Using GPAW 26.7.0, the band gap, electron affinity and ionisation energy of 9 films with (010) faces that contain sulfur were calculated with HSE06@PBE. The results are tabulated below. The crystal structures had been relaxed beforehand with PBEsol.

| crystal | crystal structure | film | band gap (eV) | electron affinity (eV) | ionisation energy (eV) |
|---|---|---|---|---|---|
| BaS2(010) | C2/c | 7.0 Å | 2.23 | 1.8 | 4.0 |
| Li3AuS2(010) | Ibam | 16.9 Å | 2.71 | 1.8 | 4.5 |
| Na2In3AgS6(010) | C2/m | 17.0 Å | 2.16 | 3.4 | 5.6 |
| Zn2CdHgS4(010) | Cm | 5.9 Å | 3.02 | 3.7 | 6.7 |
| SnS(010) | Pnma | 8.1 Å | 1.67 | 3.8 | 5.5 |
| BiSI(010) | Pnma | 8.3 Å | 2.77 | 3.8 | 6.6 |
| AlGa2InS6(010) | Cm | 5.5 Å | 2.73 | 4.0 | 6.7 |
| ZnCd2SeS2(010) | Imm2 | 18.2 Å | 2.27 | 4.1 | 6.4 |
| Hf3Sn3S4O8(010) | – | 7 Å, S at the surface | 2.24 | 5.0 | 7.3 |

In general, the electron affinity is larger where the ionisation energy is higher. One exception is given by Zn2CdHgS4(010) and ZnCd2SeS2(010), with values of ionisation energy of 6.7 eV and 6.4 eV and values of electron affinity of 3.7 eV and 4.1 eV. Here the crystal with the higher ionisation energy, Zn2CdHgS4(010), has the smaller electron affinity. The highest ionisation energy in the table is found for Hf3Sn3S4O8(010) (7.3 eV), the lowest for BaS2(010) (4.0 eV).